Each of the 12 crystals that contain silver in the table has its formation energy and volume per atom from a calculation with PET-OMat-S, run in UPET.

| crystal | structure | formation energy (eV/atom) | volume per atom (Å³) |
|---|---|---|---|
| GaAgTe2 | R-3m | −0.1356 | 25.26 |
| Al6Co3AgRu2 | P-3m1 | −0.4913 | 13.05 |
| FeAg3 | Cu3Au type | 0.3419 | 16.73 |
| Ag2Au3Pd2Si3 | P2/m | −0.1157 | 17.25 |
| In6AgAu | R-3m | −0.0038 | 26.66 |
| Ag3Pd | Cu3Au type | −0.0685 | 17.10 |
| YAg3Si2 | P6/mmm | −0.0679 | 19.03 |
| In6CoCu2Ag3 | P2/m | 0.0407 | 20.99 |
| AlAg | P3m1 | −0.0488 | 16.98 |
| AlAgTe2 | Pm | −0.0374 | 28.47 |
| Li3Mg3Ag2 | Amm2 | −0.1666 | 18.61 |
| NiAg2Pd | Pmmm | 0.1221 | 15.34 |

The volume per atom ranges from 13.05 Å³ for Al6Co3AgRu2 to 28.47 Å³ for AlAgTe2. Knowing the formation energy of a crystal here says little about its volume per atom.